This table gives the density of states near the Fermi level, mean nearest-neighbour distance and net spin moment per atom of 10 crystals of space group I4mm, as obtained from PBEsol calculations carried out in VASP.

| crystal | DOS within 0.2 eV of the Fermi level (states/eV per atom) | mean nearest-neighbour distance (Å) | net moment per atom (μB) |
|---|---|---|---|
| LaScNiO4 | 0.26 | 1.975 | 0.06 |
| ZrCr2CN2 | 0.51 | 1.983 | 0.58 |
| SrMnInO4 | 0.31 | 2.021 | 0.47 |
| BaMgIrO4 | 0.52 | 2.043 | 0.12 |
| CaVPbO4 | 0.28 | 2.057 | 0.12 |
| BaCaVO4 | 0.36 | 2.099 | 0.12 |
| Mn2Fe2Ni | 1.53 | 2.401 | 1.54 |
| GdAl3Ni | 0.50 | 2.469 | 1.43 |
| GdIrSi3 | 0.31 | 2.483 | 1.38 |
| Fe2NiRu2 | 1.26 | 2.521 | 0.95 |

In most cases, a larger mean nearest-neighbour distance goes together with a larger net spin moment per atom. The trend does not hold for CaVPbO4 and ZrCr2CN2. Although CaVPbO4 has the larger mean nearest-neighbour distance of the two (2.057 Å against 1.983 Å), its net spin moment per atom is smaller than that of ZrCr2CN2 (0.12 μB against 0.58 μB). The mean nearest-neighbour distance is largest for Fe2NiRu2 (2.521 Å) and smallest for LaScNiO4 (1.975 Å).